**Results for crystals that contain tin: volume per atom, formation energy and density**

Below are the volume per atom, formation energy and density of 16 crystals that contain tin. All values were calculated at the PBEsol level with the unnamed plane-wave code.

| crystal | structure | volume per atom (Å³) | formation energy (eV/atom) | density (g/cm³) |
|---|---|---|---|---|
| BaZr2SnO6 | I-42m | 14.1 | −2.9049 | 6.29 |
| HfSn3O8 | P-42m | 11.3 | −2.0796 | 8.12 |
| Ba2RuSnO6 | Fm-3m | 13.4 | −2.0245 | 7.34 |
| Li13Sn5 | P-3m1 | 17.5 | −0.4370 | 3.60 |
| Rh2Sn | Pnma | 15.5 | −0.3777 | 11.60 |
| GeSn2Se2S | P3m1 | 23.9 | −0.3767 | 5.78 |
| TaRu2Sn | Heusler | 15.8 | −0.2596 | 13.22 |
| GeSnTe2 | Cm | 28.5 | −0.1865 | 6.51 |
| Ni3Cu3Sn2 | R3m | 13.1 | −0.0753 | 9.60 |
| Cu6GeSn | Pmm2 | 13.0 | −0.0162 | 9.11 |
| Fe2CoSn | F-43m | 12.8 | 0.0014 | 9.41 |
| GeSn | I-4m2 | 22.6 | 0.1004 | 7.03 |
| Si2GeSn | P-6m2 | 23.9 | 0.1179 | 4.30 |
| CoRu2Sn | Pm-3m | 14.2 | 0.2002 | 11.08 |
| Si4GeSn2C5 | Cm | 13.6 | 0.2708 | 4.92 |
| Si3Sn2C3 | P3m1 | 17.0 | 1.1698 | 4.37 |

At the upper end of the formation energy values is Si3Sn2C3 with 1.1698 eV/atom. At the lower end is BaZr2SnO6 with −2.9049 eV/atom. The formation energy does not follow the volume per atom in any recognisable pattern here.